Below you will find 12 crystals of space group I-42m. Their effective electron mass and volume per atom were computed with PBEsol in Quantum ESPRESSO.

| crystal | electron mass (mₑ) | volume per atom (Å³) |
|---|---|---|
| Ga3InN4 | 0.107 | 12.30 |
| Mg4TeSe2S | 0.200 | 26.78 |
| Li2CdGeTe4 | 0.209 | 30.20 |
| HfSn3O8 | 0.223 | 11.34 |
| LaAl2BiO6 | 0.293 | 10.71 |
| KLaSn2O6 | 0.322 | 13.26 |
| CaCu2SiTe4 | 0.521 | 28.87 |
| ScZn2CuS4 | 0.711 | 19.73 |
| ZrAl2PbO6 | 0.930 | 10.28 |
| LaScAl2O6 | 1.316 | 10.07 |
| Rb2KTaO8 | 1.438 | 15.89 |
| Cs3NbO8 | 1.727 | 18.44 |

Sorting by volume per atom does not bring any clear order into effective electron mass for this set. The 3 crystals that contain tellurium have a mean volume per atom of 28.62 Å³. For the others the mean is 13.56 Å³.

Keep in mind that not every crystal listed here has necessarily been made. Some are known only from calculations, and these calculations cannot show whether they can be made.